The following table contains densities of states near the Fermi level for 12 crystals of three elements. The values were calculated with Quantum ESPRESSO 7.5 at the AM05 level. The geometries used here had been relaxed with r2SCAN. The column of mean atomic masses is taken from the formulas and does not stem from the calculations.

| crystal | mean atomic mass (u) | DOS within 0.2 eV of the Fermi level (states/eV per atom) |
|---|---|---|
| SiGeSn (Imm2) | 73.14 | 0.073 |
| TaNbN2 (Imm2) | 75.47 | 0.078 |
| GaInSe3 (R32) | 84.29 | 0.140 |
| ScBP2 (P-3m1) | 29.43 | 0.273 |
| TaSiGe (Fdd2) | 93.89 | 0.288 |
| NaSn2As2 (R-3m) | 82.05 | 0.314 |
| MoSiC2 (P6_3mc) | 37.01 | 0.341 |
| TaSiC2 (P6_3mc) | 58.26 | 0.354 |
| TiSiGe (F222) | 49.53 | 0.372 |
| TaRh6Mo (P-6m2) | 111.80 | 0.713 |
| Rb2Cu3S4 (Fmmm) | 54.42 | 0.873 |
| Ti3Cu5Mo2 (P3m1) | 65.32 | 0.987 |

The values in the table give no indication of a clear link between the mean atomic mass and the density of states near the Fermi level. The highest density of states near the Fermi level in the table is found for Ti3Cu5Mo2 (0.987 states/eV per atom), the lowest for SiGeSn (0.073 states/eV per atom). A mean density of states near the Fermi level of 0.680 states/eV per atom is found for the 3 crystals that contain molybdenum, compared with 0.307 states/eV per atom for the remainder.